For 13 oxygen-doped crystals, the table reports the distance to the site's neighbours, substitution energy and change in volume per atom, computed at the MACE-MPA-0 level in MACE 0.3.16.

```json
[
  {"crystal": "Ta2CN", "crystal structure": "Pmma", "defect": "O-doped, cell of 32 atoms", "mean distance to neighbours (Å)": 2.30, "substitution energy (eV)": -0.835, "change in volume (%)": 0.5},
  {"crystal": "In6SbAs2P3", "crystal structure": "P31m", "defect": "O-doped, cell of 36 atoms", "mean distance to neighbours (Å)": 2.41, "substitution energy (eV)": -1.087, "change in volume (%)": -1.5},
  {"crystal": "HfN", "crystal structure": "rock salt", "defect": "O-doped, cell of 32 atoms", "mean distance to neighbours (Å)": 2.37, "substitution energy (eV)": -1.220, "change in volume (%)": 0.4},
  {"crystal": "NbN", "crystal structure": "WC type", "defect": "O-doped, +1.5% biaxial strain in the (0001) plane, cell of 36 atoms", "mean distance to neighbours (Å)": 2.28, "substitution energy (eV)": -0.674, "change in volume (%)": 0.2},
  {"crystal": "Ti3SiC2", "crystal structure": "P6_3/mmc", "defect": "O-doped, cell of 48 atoms", "mean distance to neighbours (Å)": 2.17, "substitution energy (eV)": -3.463, "change in volume (%)": 0.0},
  {"crystal": "MgSiN2", "crystal structure": "Pna2_1", "defect": "O-doped, cell of 32 atoms", "mean distance to neighbours (Å)": 1.86, "substitution energy (eV)": -2.126, "change in volume (%)": 0.6},
  {"crystal": "Cu2ZnSnS4", "crystal structure": "I-42m", "defect": "O-doped, cell of 32 atoms", "mean distance to neighbours (Å)": 2.16, "substitution energy (eV)": -0.787, "change in volume (%)": -2.4},
  {"crystal": "TaN", "crystal structure": "P-62m", "defect": "O-doped, cell of 36 atoms", "mean distance to neighbours (Å)": 2.20, "substitution energy (eV)": -1.156, "change in volume (%)": 0.4},
  {"crystal": "ScGaN2", "crystal structure": "R-3m", "defect": "O-doped, cell of 28 atoms", "mean distance to neighbours (Å)": 2.27, "substitution energy (eV)": -2.633, "change in volume (%)": 0.5},
  {"crystal": "Hf3Pb3N8", "crystal structure": "Imm2", "defect": "O-doped, cell of 28 atoms", "mean distance to neighbours (Å)": 2.32, "substitution energy (eV)": -3.521, "change in volume (%)": 0.3},
  {"crystal": "GaAl3N4", "crystal structure": "P-43m", "defect": "O-doped, cell of 32 atoms", "mean distance to neighbours (Å)": 2.02, "substitution energy (eV)": -2.186, "change in volume (%)": 1.1},
  {"crystal": "Na2HCl", "crystal structure": "C2/m", "defect": "O-doped, +0.5% biaxial strain in the (10-10) plane, cell of 36 atoms", "mean distance to neighbours (Å)": 2.30, "substitution energy (eV)": 0.090, "change in volume (%)": 0.7},
  {"crystal": "ZrHfTiN3", "crystal structure": "P3m1", "defect": "O-doped, cell of 24 atoms", "mean distance to neighbours (Å)": 2.34, "substitution energy (eV)": -1.449, "change in volume (%)": 0.3}
]
```

Of the crystals listed, O-doped Na2HCl has the highest substitution energy (0.090 eV) and O-doped Hf3Pb3N8 the lowest (−3.521 eV). These data do not suggest a clear dependence of the substitution energy on the distance to the site's neighbours. O-doped Hf3Pb3N8 and O-doped Na2HCl have nearly the same distance to the site's neighbours (2.32 Å and 2.30 Å) but clearly different values of the substitution energy (−3.521 eV and 0.090 eV).

Only neutral defects are included, and the energies assume that atoms are exchanged with the pure elements.